**Crystals that contain chlorine, with calculated bulk modulus, Young's modulus, volume per atom and maximum zone-centre phonon frequency without LO shift**

This page collects calculated values of bulk modulus, Young's modulus, volume per atom and maximum zone-centre phonon frequency without LO shift for 16 crystals that contain chlorine. All calculations were carried out in UPET with PET-MAD-S 1.6.

| crystal | structure | bulk modulus (GPa) | Young's modulus (GPa) | volume per atom (Å³) | max. phonon at Γ, no LO shift (cm⁻¹) |
|---|---|---|---|---|---|
| Li2HCl | R-3m | 31.01 | 37.92 | 13.191 | 751.5 |
| BaHfNCl | R3m | 63.38 | 105.77 | 19.919 | 487.6 |
| BaMgCl2F2 | Cm | 42.03 | 38.05 | 21.200 | 499.9 |
| Mg2SnPCl3 | P4/mmm | 50.60 | 69.06 | 22.788 | 272.4 |
| Na2LiBr2Cl | P3m1 | 25.45 | 31.95 | 22.945 | 299.0 |
| Zn3Sb2S2Cl8 | C2/m | 24.94 | 34.98 | 24.237 | 400.1 |
| Y2PCl2F | Pmmm | 62.58 | 85.26 | 25.342 | 407.2 |
| Y2Br3Cl3 | Pm | 16.03 | 27.81 | 28.879 | 254.4 |
| TlHgCl3 | cubic perovskite | 35.99 | 32.31 | 28.962 | 244.1 |
| BaNa4S2Cl2 | P4/mmm | 22.95 | 23.86 | 29.774 | 319.9 |
| Rb2LiBiCl6 | P4/mmm | 21.96 | 29.70 | 30.497 | 259.0 |
| KTlCl2 | P-3m1 | 19.43 | 24.93 | 32.279 | 151.2 |
| CsRbGe2Cl6 | Pm | 10.67 | 11.73 | 32.997 | 315.3 |
| Cs4Br3Cl | Cmmm | 14.30 | 24.02 | 39.097 | 114.0 |
| CsSnI2Cl | Pmmm | 17.74 | 19.92 | 42.293 | 114.1 |
| Cs5ICl4 | P4/mmm | 11.30 | 16.07 | 44.111 | 154.2 |

The bulk modulus is highest for BaHfNCl and lowest for CsRbGe2Cl6, with values of 63.38 GPa and 10.67 GPa respectively. The Young's moduli and bulk moduli broadly follow each other: where the Young's modulus is higher, the bulk modulus is mostly higher too. The trend does not hold for Y2Br3Cl3 and BaNa4S2Cl2. Although the Young's modulus of Y2Br3Cl3 is higher (27.81 GPa compared with 23.86 GPa), its bulk modulus of 16.03 GPa is lower than the 22.95 GPa of BaNa4S2Cl2. Of the crystals in the table, 4 contain caesium. Their mean bulk modulus is 13.50 GPa, while that of the rest is 34.70 GPa.